This table covers 10 crystals that contain oxygen. For each crystal it gives shear modulus and band gap. The values come from PBEsol calculations run in VASP 6.6.1.

```
crystal     structure  shear modulus (GPa)  band gap (eV)
Ag2WO4         spinel                    7          1.448
NbGaO4         Pmc2_1                   19          2.076
Ca6SiSnO2      P4/mmm                   51          0.000
WS2O           P4/mmm                   62          0.000
CdTiO3            R3c                   65          2.466
MgFe3O4         Pm-3m                   67          0.000
GeO2         I4_1/amd                   89          2.358
Ba2RuSnO6       Fm-3m                   95          0.000
Sr3ZrTi2O9      P-3m1                  105          2.168
SrCaMn2O6       Fm-3m                  110          0.000
```

In this table, the shear modulus and the band gap show no clear relation.